We now look at 7 crystals that contain germanium. Their c-axis product of resistivity and mean free path and formation energy, as given below, come from r2SCAN calculations carried out in the unnamed code.

| crystal | structure | c-axis product of resistivity and mean free path (×10⁻¹⁶ Ω m²) | formation energy (eV/atom) |
|---|---|---|---|
| NbMoGe4 | P4/mmm | 59.76 | -0.17 |
| Sc2GeS | R-3m | 43.78 | -1.55 |
| VWGe4 | P4/mmm | 41.21 | 0.01 |
| TiVGe | P4/nmm | 20.39 | -0.64 |
| TiTaGe2 | R-3m | 13.32 | -0.27 |
| NiIrGe | P4/nmm | 8.86 | -0.14 |
| VIrRuGe | P4mm | 8.33 | -0.24 |

If we compare the formation energy with the c-axis product of resistivity and mean free path, no consistent pattern appears for these crystals. The formation energy ranges from -1.55 eV/atom for Sc2GeS up to 0.01 eV/atom for VWGe4.